Maximum atomic spin moment and gap between filled and empty levels in point defects in crystals that contain oxygen

The table lists the maximum atomic spin moment and gap between filled and empty levels of 9 point defects in crystals that contain oxygen, calculated with HSE03 in the unnamed code. Structural relaxation preceded the calculations and was carried out with r2SCAN.

| crystal | crystal structure | defect | max. spin moment of an atom (μB) | gap between filled and empty levels (eV) |
|---|---|---|---|---|
| Na2LiRh3O6 | C2/m | Na vacancy, cell of 35 atoms | 0.146 | 0.0 |
| Mg3AlGaO6 | R3m | Ga vacancy, cell of 43 atoms | 0.672 | 0.0 |
| Zn2SiO4 | I-42d | Zn vacancy, cell of 27 atoms | 0.279 | 0.1 |
| ZrTiO4 | C2/m | Nb-doped, cell of 36 atoms | 0.427 | 0.3 |
| HfO2 | Pca2_1 | Hf vacancy, cell of 23 atoms | 0.861 | 0.8 |
| Ba2LaTaO6 | R-3 | Ta interstitial, cell of 31 atoms | 0.178 | 0.8 |
| BiSb3Br4O4 | – | Sn-doped, sheet, cell of 24 atoms | 0.173 | 0.9 |
| MoPbO4 | I4_1/a | O vacancy, cell of 23 atoms | 0.744 | 1.2 |
| LuAsO4 | I4_1/amd | As vacancy, cell of 47 atoms | 0.315 | 1.6 |

Sorting the crystals by maximum atomic spin moment does not produce any clear ordering in gap between filled and empty levels.